### Table of density and net spin moment per atom for crystals that contain tellurium

This entry gives the calculated density and net spin moment per atom for 8 crystals that contain tellurium, obtained with PBE+D3(BJ) in VASP. Unlike the other columns, the mean atomic mass follows directly from the formula, not from the calculations.

```
crystal	structure	density (g/cm³)	net moment per atom (μB)	mean atomic mass (u)
ReMoTe4	P-6m2	9.06	0.1	132.09
VPtTe2Se2	P2/m	8.14	0.2	109.86
VTeSe	P-3m1	6.58	0.3	85.84
MnBi2Te2Se2	R-3m	7.52	0.7	126.58
V2Te3Se	P3m1	6.86	0.3	93.94
ReWTeSe3	Imm2	9.63	0.1	122.43
VW3Te4S4	P3m1	8.47	0.1	103.43
V2TeSe3	Pmn2_1	6.32	0.3	77.73
```

A larger net spin moment per atom generally goes along with a lower density in this table, although the trend is not strict. Against the trend, the density of MnBi2Te2Se2 is higher than that of VTeSe, 7.52 g/cm³ against 6.58 g/cm³, although its net spin moment per atom is larger, 0.7 μB against 0.3 μB. The table places ReWTeSe3 at the top in density with 9.63 g/cm³ and V2TeSe3 at the bottom with 6.32 g/cm³.